Table of band gaps for crystals that contain cadmium

The table lists the band gaps of 10 crystals that contain cadmium, calculated with revPBE in FLEUR MaX-R8.1. Lattice parameters and atomic positions were fixed at the values from a PBEsol relaxation. Mean atomic masses follow directly from the formulas and are not calculation results.

| crystal | structure | mean atomic mass (u) | band gap (eV) |
|---|---|---|---|
| Cd3HgSe4 | Cm | 107 | 0.325 |
| CsRbY2Cd2N4 | P222 | 68 | 0.481 |
| CdO | zinc blende | 64 | 0.000 |
| CdO | wurtzite | 64 | 0.000 |
| MgCdSeS | R3m | 62 | 1.856 |
| SrCd2S3 | Cmmm | 68 | 0.000 |
| InCdGe | half-Heusler | 100 | 0.000 |
| CdS | zinc blende | 72 | 1.284 |
| Hf4CdPt | C2/m | 170 | 0.000 |
| ZnCdSe2 | R3m | 84 | 0.863 |

Averaged over the 3 crystals that contain sulfur, the band gap is 1.047 eV, against 0.238 eV for the rest. The table shows no clear relation between mean atomic mass and band gap.